## Results for crystals of space group Pmmm: mean nearest-neighbour distance, bulk modulus and longitudinal speed of sound

Calculations with PET-OMat-S, carried out in UPET, gave the mean nearest-neighbour distance, bulk modulus and longitudinal speed of sound of 8 crystals of space group Pmmm shown in the table.

```
crystal	mean nearest-neighbour distance (Å)	bulk modulus (GPa)	longitudinal speed of sound (km/s)
Mg2Cd2Te3Se	2.929	48.51	3.8
Zr3Hf	3.155	85.66	3.9
Fe2CoAg	2.481	110.49	4.4
V2GeSn	2.665	123.16	5.1
MnCuPd2	2.658	138.96	4.6
CoAgPdPt	2.732	146.54	4.1
Fe2Co3Ni2Pt	2.501	180.02	5.3
ZnNi2Re	2.552	196.61	4.9
```

In most cases, a higher longitudinal speed of sound was accompanied by a higher bulk modulus. For V2GeSn and CoAgPdPt, the relation was reversed: V2GeSn had the higher longitudinal speed of sound (5.1 km/s, compared with 4.1 km/s), yet its bulk modulus (123.16 GPa) was lower than that of CoAgPdPt (146.54 GPa). Among these crystals, the bulk modulus reached its maximum of 196.61 GPa for ZnNi2Re and its minimum of 48.51 GPa for Mg2Cd2Te3Se.